We report here the electron affinity, ionisation energy and minimum direct gap of 9 films with (010) faces that contain oxygen. Each value comes from an HSEsol calculation run in VASP 6.6.1. These calculations start from structures that had previously been relaxed with PBEsol.

```
crystal	crystal structure	film	electron affinity (eV)	ionisation energy (eV)	minimum direct gap (eV)
TiSiO4(010)	Cmmm	9.5 Å	6.525	8.466	1.9
V2CdO6(010)	C2/m	7.1 Å	4.450	8.053	3.6
HfO2(010)	P2_12_12	5.1 Å	1.598	5.976	4.4
Si2N2O(010)	Cmc2_1	11.0 Å	3.012	7.575	4.7
TiSiN2O(010)	Cc	11.6 Å	2.945	6.065	3.1
ScInCu2O4(010)	C2/m	8.1 Å	3.227	5.184	2.0
SiGeN2O(010)	Cm	4.5 Å	5.133	7.144	2.1
HfTiO4(010)	P2_1/m	5.8 Å	2.995	8.758	5.8
ScTaO4(010)	P2/c	11.4 Å	2.577	8.157	5.6
```

When the crystals are compared pairwise, the one with the larger minimum direct gap mostly has the smaller electron affinity. Not every pair follows the rule. For HfTiO4(010) the minimum direct gap is 5.8 eV and for HfO2(010) it is 4.4 eV, yet the electron affinity of HfTiO4(010) (2.995 eV) is larger than that of HfO2(010) (1.598 eV). A further exception appears for Si2N2O(010) and TiSiN2O(010). Here Si2N2O(010) has a larger minimum direct gap, 4.7 eV compared with 3.1 eV, but an electron affinity that is larger, 3.012 eV compared with 2.945 eV. The mean electron affinity is 2.969 eV for the crystals outside the group of 4 that contain silicon, and 4.404 eV within that group. Of all entries, HfO2(010) shows the smallest electron affinity, 1.598 eV, and TiSiO4(010) the largest, 6.525 eV.